Films that contain oxygen and their ionisation energy, electron affinity and minimum direct gap

The table below lists the ionisation energy, electron affinity and minimum direct gap of 12 films that contain oxygen, as calculated with PBE+D3 in VASP. All structures were first relaxed with PBEsol, and the calculations were then performed on them.

```json
[
  {"crystal": "Al2O3(100)", "crystal structure": "C2/m", "film": "22.9 Å", "ionisation energy (eV)": 6.761, "electron affinity (eV)": 2.5, "minimum direct gap (eV)": 4.55},
  {"crystal": "Ba2PbO4(001)", "crystal structure": "I4/mmm", "film": "19.9 Å", "ionisation energy (eV)": 4.019, "electron affinity (eV)": 2.6, "minimum direct gap (eV)": 1.53},
  {"crystal": "TeO2(001)", "crystal structure": "P4_32_12", "film": "9.3 Å", "ionisation energy (eV)": 5.203, "electron affinity (eV)": 2.7, "minimum direct gap (eV)": 2.68},
  {"crystal": "RbTlO(100)", "crystal structure": "P4/nmm", "film": "12.7 Å", "ionisation energy (eV)": 3.457, "electron affinity (eV)": 2.9, "minimum direct gap (eV)": 1.09},
  {"crystal": "InCu3O2(0001)", "crystal structure": "R-3m", "film": "13.0 Å", "ionisation energy (eV)": 4.278, "electron affinity (eV)": 4.0, "minimum direct gap (eV)": 0.30},
  {"crystal": "Cu2O(111)", "crystal structure": "Pn-3m", "film": "4.9 Å", "ionisation energy (eV)": 5.167, "electron affinity (eV)": 4.4, "minimum direct gap (eV)": 0.81},
  {"crystal": "GaInO3(0001)", "crystal structure": "R-3", "film": "18.8 Å", "ionisation energy (eV)": 6.163, "electron affinity (eV)": 4.4, "minimum direct gap (eV)": 1.75},
  {"crystal": "CdSO4(100)", "crystal structure": "Pmn2_1", "film": "6.5 Å", "ionisation energy (eV)": 7.636, "electron affinity (eV)": 4.5, "minimum direct gap (eV)": 3.44},
  {"crystal": "CaSb2O6(11-20)", "crystal structure": "P-31m", "film": "5.3 Å", "ionisation energy (eV)": 7.261, "electron affinity (eV)": 5.4, "minimum direct gap (eV)": 1.87},
  {"crystal": "SiGeO4(110)", "crystal structure": "I4_1md", "film": "4.3 Å", "ionisation energy (eV)": 8.669, "electron affinity (eV)": 5.5, "minimum direct gap (eV)": 3.13},
  {"crystal": "GeO2(100)", "crystal structure": "rutile", "film": "6.6 Å", "ionisation energy (eV)": 8.455, "electron affinity (eV)": 6.1, "minimum direct gap (eV)": 2.45},
  {"crystal": "GeSnO4(100)", "crystal structure": "Cmmm", "film": "6.5 Å", "ionisation energy (eV)": 8.146, "electron affinity (eV)": 7.0, "minimum direct gap (eV)": 1.20}
]
```

As the ionisation energy increases, the electron affinity mostly increases too. Al2O3(100) and InCu3O2(0001) form an exception: with ionisation energy values of 6.761 eV and 4.278 eV, the electron affinity of Al2O3(100) (2.5 eV) is smaller than that of InCu3O2(0001) (4.0 eV). For the 3 crystals that contain germanium, the ionisation energy averages 8.423 eV, against 5.549 eV for the other crystals.